### Table of density of states near the Fermi level and defect formation energy for point defects in crystals that contain copper

Listed here are density of states near the Fermi level and defect formation energy for 13 point defects in crystals that contain copper. The values were obtained from calculations with PBE in VASP 6.6.1.

| crystal | crystal structure | defect | DOS within 0.4 eV of the Fermi level (states/eV per atom) | defect formation energy (eV) |
|---|---|---|---|---|
| Al4CuRu | R-3m | Ru vacancy, cell of 23 atoms | 0.40 | 1.7 |
| CuPt | R-3m | Cu-on-Pt antisite, cell of 32 atoms | 0.51 | −0.1 |
| Al4CoCu2Ir | Cmm2 | Co vacancy, cell of 31 atoms | 0.19 | 2.2 |
| AlCu3 | Fm-3m | Al-on-Cu antisite (next to 8 Cu), cell of 32 atoms | 0.27 | −0.5 |
| TaCu | R-3m | Ta vacancy, cell of 31 atoms | 0.77 | 2.2 |
| CuW | P4/mmm | H interstitial, cell of 33 atoms | 0.65 | 0.3 |
| AlCu | R-3m | Al-on-Cu antisite, cell of 32 atoms | 0.32 | 0.5 |
| MgCuAs | P4/nmm | As vacancy, cell of 23 atoms | 0.16 | 1.9 |
| ZnNiCu2 | P4/mmm | Zn-on-Ni antisite, cell of 32 atoms | 0.35 | 0.4 |
| YCu4Au | F-43m | Au-on-Cu antisite, cell of 24 atoms | 0.48 | −0.3 |
| Zr5CuSn3 | P6_3/mcm | Cu interstitial, cell of 37 atoms | 0.71 | 2.1 |
| Al7Cu | Cmmm | Cu-on-Al antisite (next to 12 Al), cell of 32 atoms | 0.39 | −0.1 |
| TiCuW | P3m1 | Ti-on-W antisite, cell of 27 atoms | 1.15 | −0.4 |

No clear relation between the defect formation energy and the density of states near the Fermi level is seen in this table. A mean density of states near the Fermi level of 0.31 states/eV per atom is found for the 5 crystals that contain aluminium. For the others, the mean is 0.60 states/eV per atom. At the top of the range in density of states near the Fermi level stands the Ti-on-W antisite in TiCuW with 1.15 states/eV per atom. At the bottom stands the As vacancy in MgCuAs with 0.16 states/eV per atom.

All defects are taken as neutral. Their energies refer to atoms exchanged with the pure elements.